The table lists 11 point defects in crystals that contain tellurium together with their change in volume per atom and distance to the site's neighbours. All values were calculated with r2SCAN+rVV10 in VASP 6.6.1.

| crystal | crystal structure | defect | change in volume (%) | mean distance to neighbours (Å) |
|---|---|---|---|---|
| Mo2Te3S | Cm | 16.7% P | -5.588 | 2.41 |
| NbMoTe2Se2 | P-6m2 | Cl-doped, cell of 24 atoms | -2.748 | 2.48 |
| ZnHg3Te4 | P-4m2 | 8.33% Cu | -2.624 | 2.56 |
| WMo3Te7Se | P3m1 | 14.3% Sb | -1.718 | 2.77 |
| SiTe2 | CdI2 type | Ni-doped, cell of 27 atoms | -1.699 | 2.61 |
| Sc2Ge2Te5 | P-3m1 | 20% Sb | -1.253 | 2.92 |
| SnPbTe2 | Amm2 | Al-doped, cell of 24 atoms | -0.762 | 2.80 |
| Mo2TeSe2S | P3m1 | 25% Cl | -0.318 | 2.59 |
| SnSb2Te2Se2 | R3m | 12.5% Pb | -0.222 | 2.96 |
| HfTe2 | CdI2 type | Sb-doped, cell of 27 atoms | 1.259 | 3.00 |
| Mo2TeSe3 | Imm2 | 12.5% Bi | 4.875 | 2.77 |

For the change in volume per atom, the two ends of the range are Mo2TeSe3 with 12.5% Bi and Mo2Te3S with 16.7% P. Mo2TeSe3 with 12.5% Bi sits at the top with 4.875 %, and Mo2Te3S with 16.7% P sits at the bottom with -5.588 %. The change in volume per atom and the distance to the site's neighbours tend to move together. A crystal with a larger change in volume per atom usually has a larger distance to the site's neighbours as well.

The tendency does not hold everywhere. Take Mo2TeSe2S with 25% Cl and WMo3Te7Se with 14.3% Sb. The change in volume per atom of Mo2TeSe2S with 25% Cl is -0.318 % and that of WMo3Te7Se with 14.3% Sb is -1.718 %, so Mo2TeSe2S with 25% Cl has the larger change in volume per atom. Even so, the distance to the site's neighbours of Mo2TeSe2S with 25% Cl is smaller than that of WMo3Te7Se with 14.3% Sb, 2.59 Å compared with 2.77 Å. A further exception comes from Mo2TeSe3 with 12.5% Bi and Sc2Ge2Te5 with 20% Sb. Here Mo2TeSe3 with 12.5% Bi has a larger change in volume per atom of 4.875 %, while Sc2Ge2Te5 with 20% Sb has -1.253 %. Even so, the distance to the site's neighbours of Mo2TeSe3 with 12.5% Bi is smaller: 2.77 Å against 2.92 Å.